Calculated effective hole mass and minimum direct gap for crystals that contain aluminium

Calculated effective hole mass and minimum direct gap for 9 crystals that contain aluminium (PBE, GPAW). All crystal structures had first been relaxed with r2SCAN. The column of mean atomic mass was worked out from the formulae, not calculated.

```
crystal       structure  hole mass (mₑ)  minimum direct gap (eV)  mean atomic mass (u)
Al2GaSb2As         Imm2            0.12                     0.57                  73.7
BeAl2P2S          P-6m2            0.40                     1.07                  26.2
AlGa2AsP2          P3m1            0.20                     1.36                  50.5
AlSb        zinc blende            0.18                     1.47                  74.4
Al2AsP               Cm            0.29                     1.83                  40.0
AlAs        zinc blende            0.24                     2.00                  51.0
SrZrAl2O6        P4/mmm            0.80                     2.33                  32.9
LaLuAl2O6            Pm            1.73                     2.36                  46.4
AlHO2              Pa-3            1.10                     5.60                  15.0
```

Of all entries, LaLuAl2O6 shows the largest effective hole mass (1.73 mₑ) and Al2GaSb2As the smallest (0.12 mₑ). There is a general tendency here for a larger minimum direct gap to go with a larger effective hole mass.

AlSb goes against this: its minimum direct gap is larger than that of BeAl2P2S (1.47 eV against 1.07 eV), yet its effective hole mass of 0.18 mₑ is smaller than the 0.40 mₑ of BeAl2P2S. Split by whether they contain oxygen: 3 crystals do, with a mean effective hole mass of 1.21 mₑ, and the rest average 0.24 mₑ. The minimum direct gap hardly differs between SrZrAl2O6 (2.33 eV) and LaLuAl2O6 (2.36 eV), yet the effective hole mass does: 0.80 mₑ against 1.73 mₑ.